Listed below are the effective hole mass, band gap, mean nearest-neighbour distance and maximum zone-centre phonon frequency without LO shift of 11 crystals of space group Fm-3m. All values were obtained from calculations with PBEsol in VASP.

| crystal | hole mass (mₑ) | band gap (eV) | mean nearest-neighbour distance (Å) | max. phonon at Γ, no LO shift (cm⁻¹) |
|---|---|---|---|---|
| Li2TlBiCl6 | 0.161 | 1.4 | 2.96 | 273 |
| K2AgSbCl6 | 0.346 | 1.1 | 2.83 | 283 |
| ScTaSn2O6 | 0.372 | 1.8 | 2.16 | 863 |
| Ba2TaBiS6 | 0.569 | 1.0 | 2.67 | 446 |
| LaScAl2O6 | 0.694 | 1.8 | 2.00 | 845 |
| Cs2YAgCl6 | 0.837 | 3.7 | 2.84 | 295 |
| Ca6SnO8 | 1.047 | 3.2 | 2.25 | 522 |
| Tl2SiF6 | 1.109 | 4.8 | 2.00 | 704 |
| TaNbAg2O6 | 1.583 | 1.6 | 2.14 | 944 |
| KNa2BiF6 | 1.701 | 3.3 | 2.47 | 488 |
| Li2PtCl6 | 1.968 | 1.5 | 2.53 | 366 |

The highest maximum zone-centre phonon frequency without LO shift in the table is found for TaNbAg2O6 (944 cm⁻¹), the lowest for Li2TlBiCl6 (273 cm⁻¹). Crystals with a higher maximum zone-centre phonon frequency without LO shift mostly have a smaller mean nearest-neighbour distance. ScTaSn2O6 and Tl2SiF6 run against this tendency. Although ScTaSn2O6 has the higher maximum zone-centre phonon frequency without LO shift (863 cm⁻¹, compared with 704 cm⁻¹ for Tl2SiF6), its mean nearest-neighbour distance of 2.16 Å is larger than the 2.00 Å of Tl2SiF6. Averaged over the 4 crystals that contain oxygen, the maximum zone-centre phonon frequency without LO shift is 794 cm⁻¹, and averaged over the others, 408 cm⁻¹.